The minimum direct gap and formation energy of 16 crystals that contain magnesium are listed below. They were computed with GPAW, using PBE. Unlike the other columns, the mean atomic mass comes from the formula alone.

```
crystal             minimum direct gap (eV)  formation energy (eV/atom)  mean atomic mass (u)
MgZn2TeSe2 (P3m1)                       0.8                     −0.7813                    73
MgTiCu2Te4 (I-4)                        0.9                     −0.4040                    89
MgPbTeSe (R3m)                          0.9                     −0.7140                   110
Mg3Pb3Se4S2 (P4mm)                      1.0                     −0.8296                    90
Mg5Cd5Se8S2 (Cm)                        1.2                     −0.9555                    69
MgZnCdS3 (P3m1)                         1.6                     −0.9523                    50
MgCdS2 (R3m)                            1.9                     −1.0446                    50
NaLaMgMoO6 (F-43m)                      1.9                     −2.4653                    38
MgZn5S6 (Cm)                            2.2                     −0.9180                    45
Mg2SeS (R3m)                            2.7                     −1.3366                    40
Mg4SiSnO8 (C2/m)                        3.0                     −2.4230                    27
Mg2HfTiO6 (Pmm2)                        3.1                     −2.7559                    37
MgTi2O5 (Pmmn)                          3.2                     −2.8403                    25
Mg4ZrSiO8 (C2/m)                        3.3                     −2.7560                    25
SrMgCl4 (R-3m)                          4.3                     −2.0434                    42
MgZnF4 (P-42_1m)                        5.0                     −2.9012                    28
```

Crystals with a higher formation energy mostly have a smaller minimum direct gap. There are exceptions. SrMgCl4 does not fit the pattern when set beside Mg2HfTiO6. Its formation energy is higher (−2.0434 eV/atom against −2.7559 eV/atom). Its minimum direct gap is larger (4.3 eV against 3.1 eV). The minimum direct gap averages 0.9 eV over the 3 crystals that contain tellurium. Over the rest it averages 2.6 eV. These results say nothing about whether each crystal can be made. Some have so far only been described on paper.